## Computed volume per atom, Fermi velocity and density of states near the Fermi level of selected crystals that contain silver

Calculations with WC in GPAW supplied the volume per atom, Fermi velocity and density of states near the Fermi level shown below for 10 crystals that contain silver.

| crystal | structure | volume per atom (Å³) | mean Fermi velocity (×10⁵ m/s) | DOS within 0.2 eV of the Fermi level (states/eV per atom) |
|---|---|---|---|---|
| NiAg | P4/mmm | 13.6 | 2.446 | 1.46 |
| AgRu | P4/mmm | 15.1 | 3.672 | 1.40 |
| MnAg3 | Cu3Au type | 16.4 | 5.201 | 0.62 |
| InCuAgPt | Pmmm | 15.8 | 7.528 | 0.39 |
| CuAgSb2 | P-3m1 | 21.0 | 7.706 | 0.43 |
| Ag3Pd | P-6m2 | 16.2 | 8.714 | 0.36 |
| CuAgGe2 | P-3m1 | 17.2 | 9.235 | 0.35 |
| GaAg | CsCl type | 17.0 | 11.590 | 0.36 |
| Ag3Sn | Fm-3m | 18.5 | 11.668 | 0.22 |
| MgAg | CsCl type | 17.8 | 12.671 | 0.28 |

No crystal in the table exceeds the volume per atom of CuAgSb2, which is 21.0 Å³, and none falls below that of NiAg, which is 13.6 Å³. A larger volume per atom generally goes with a higher Fermi velocity in this table, with some exceptions. Compared with GaAg, CuAgSb2 has the larger volume per atom (21.0 Å³ against 17.0 Å³) and yet the lower Fermi velocity (7.706 ×10⁵ m/s against 11.590 ×10⁵ m/s).